Take 6 crystals that contain germanium. Their volume per atom, Young's modulus and bulk modulus, as listed below, were obtained from PET-OMat-S calculations in UPET 0.3.1.

| crystal | volume per atom (Å³) | Young's modulus (GPa) | bulk modulus (GPa) |
|---|---|---|---|
| Co3NiSi2Ge2 (Pm) | 12.6 | 183 | 164.2 |
| W2MoSi4Ge2 (C2) | 14.2 | 286 | 191.4 |
| WMoSi2Ge2 (Cm) | 14.5 | 329 | 179.9 |
| Pd4Ir2SiGe2 (Pm) | 15.2 | 115 | 160.5 |
| ZrHf3Pt4Ge4 (P-43m) | 19.7 | 150 | 144.9 |
| SiGeSn2 (Cm) | 28.9 | 80 | 48.7 |

- The bulk modulus and the volume per atom tend to go opposite ways. A higher bulk modulus usually comes with a smaller volume per atom. There can be exceptions.
- Not every pair follows this. For W2MoSi4Ge2, the bulk modulus is 191.4 GPa, above the 164.2 GPa of Co3NiSi2Ge2. But the volume per atom of W2MoSi4Ge2 is 14.2 Å³, which is larger than the 12.6 Å³ of Co3NiSi2Ge2.
- SiGeSn2 has the largest volume per atom here, 28.9 Å³. Co3NiSi2Ge2 has the smallest, 12.6 Å³.